## Effective hole mass and mean nearest-neighbour distance for a set of sheets that contain scandium

The effective hole mass and mean nearest-neighbour distance of 8 sheets that contain scandium are listed below. They were computed with GPAW, using r2SCAN.

| crystal | hole mass (mₑ) | mean nearest-neighbour distance (Å) |
|---|---|---|
| ScGeBiSe4 | 0.4 | 2.761 |
| ScGeBiTe4 | 0.4 | 2.958 |
| ScGeBiS4 | 0.5 | 2.643 |
| Sc2Te3 | 0.2 | 2.881 |
| ScSbTe3 | 0.3 | 2.939 |
| ScSbSe3 | 0.4 | 2.727 |
| ScSbS3 | 0.5 | 2.602 |
| ScGe2SbS5 | 0.5 | 2.631 |

In most cases, a larger effective hole mass goes with a smaller mean nearest-neighbour distance. The tendency fails for ScGeBiTe4 and Sc2Te3. Of the two, ScGeBiTe4 has the larger effective hole mass, with 0.4 mₑ against 0.2 mₑ. But the mean nearest-neighbour distance of ScGeBiTe4 is larger: 2.958 Å against 2.881 Å. The mean nearest-neighbour distance ranges from 2.602 Å for ScSbS3 to 2.958 Å for ScGeBiTe4.